**Calculated maximum atomic spin moment, maximum atomic orbital moment and density of states near the Fermi level of crystals of four elements**

We calculate the maximum atomic spin moment, maximum atomic orbital moment and density of states near the Fermi level of 7 crystals of four elements. We use PBEsol+SOC and run the calculations in VASP 6.6.1. The table below shows the results. All structures are first relaxed with r2SCAN. Only then do we compute the values. The column of mean atomic mass needs no calculation. The formula determines it.

| crystal | structure | mean atomic mass (u) | max. spin moment of an atom (μB) | max. orbital moment of an atom (μB) | DOS within 0.2 eV of the Fermi level (states/eV per atom) |
|---|---|---|---|---|---|
| Ti3Al2Ni2Cu3 | Amm2 | 50.56 | 0.4 | 0.00 | 0.943 |
| Ba2TiRuO6 | P4/mmm | 51.96 | 0.5 | 0.01 | 0.379 |
| HfNbV2N4 | P4/mmm | 53.66 | 1.0 | 0.01 | 0.737 |
| CrWPO | P4/nmm | 70.70 | 2.9 | 0.03 | 0.360 |
| SrYFe2O5 | P4/mmm | 40.91 | 3.2 | 0.04 | 0.431 |
| Ni2Ru2SiGe | P4mm | 70.04 | 0.6 | 0.05 | 1.126 |
| AlFeAu2O4 | R-3m | 67.60 | 3.0 | 0.06 | 0.621 |

The maximum atomic orbital moment and the maximum atomic spin moment tend to rise together. A larger maximum atomic orbital moment usually goes with a larger maximum atomic spin moment. CrWPO has a maximum atomic orbital moment of 0.03 μB and a maximum atomic spin moment of 2.9 μB. Ni2Ru2SiGe has a larger maximum atomic orbital moment, 0.05 μB. Its maximum atomic spin moment, 0.6 μB, is nonetheless smaller. This pair goes against the trend. The maximum atomic spin moment of SrYFe2O5 is 3.2 μB. This is the largest value here. The smallest value belongs to Ti3Al2Ni2Cu3, at 0.4 μB.